The table lists the band gap on the k-point mesh and maximum atomic spin moment of 11 crystals of space group P2_1/c, calculated with r2SCAN in VASP. The geometries used here come from an earlier relaxation with PBE+U. A gap below 0.1 eV counts as zero.

```
crystal      gap on the k-point mesh (eV)  max. spin moment of an atom (μB)
Ca2NiIrO6                             0.0                              1.59
La2VFeO6                              0.1                              4.02
Y2NiRuO6                              0.3                              1.58
Fe2NiAs2O8                            0.5                              3.65
Li3TiV3O8                             0.6                              1.77
Na4Co2O5                              0.6                              2.78
NiPt2P2O10                            0.7                              1.68
Zn3FeSi2O8                            0.8                              3.65
Cr2Fe2Sb2O9                           1.6                              3.97
Ti2NiAs2O10                           2.8                              1.69
Ca2NiB2O6                             3.0                              1.66
```

Across the table, the maximum atomic spin moment and the band gap on the k-point mesh vary without a recognizable connection. The 4 crystals that contain iron have a mean maximum atomic spin moment of 3.82 μB. For the others, the mean is 1.82 μB.

NiPt2P2O10 and Ca2NiB2O6 have nearly the same maximum atomic spin moment (1.68 μB and 1.66 μB) but clearly different values of the band gap on the k-point mesh, at 0.7 eV and 3.0 eV. La2VFeO6 shows the largest maximum atomic spin moment in the table (4.02 μB), while Y2NiRuO6 shows the smallest maximum atomic spin moment (1.58 μB).